Summary of minimum direct gap and formation energy for crystals of space group Fdd2

For 8 crystals of space group Fdd2, the minimum direct gap and formation energy were calculated in GPAW with PBEsol, and the table collects the results. The mean atomic mass was not a calculated result but followed from the formula.

```
crystal  minimum direct gap (eV)  mean atomic mass (u)  formation energy (eV/atom)
P2O5                         5.5                 20.28                     −1.9631
Bi2O3                        1.9                 93.19                     −1.1668
Sr3P4                        1.0                 55.25                     −0.9974
As2O5                        2.2                 32.83                     −0.9391
Sr3Sb4                       0.3                107.13                     −0.8417
ZrP2S6                       2.0                 38.39                     −0.6947
TiP2S6                       1.4                 33.58                     −0.6133
Sb2Se5                       1.2                 91.20                     −0.0414
```

Crystals with a higher mean atomic mass mostly had a smaller minimum direct gap. This did not hold for Bi2O3 and Sr3P4. Bi2O3 had a higher mean atomic mass (93.19 u, against 55.25 u for Sr3P4), and yet its minimum direct gap was larger: 1.9 eV against 1.0 eV. Averaged over the 3 crystals that contain oxygen, the minimum direct gap was 3.2 eV, compared with 1.2 eV for the others. P2O5 had the largest minimum direct gap, 5.5 eV, and Sr3Sb4 the smallest, 0.3 eV.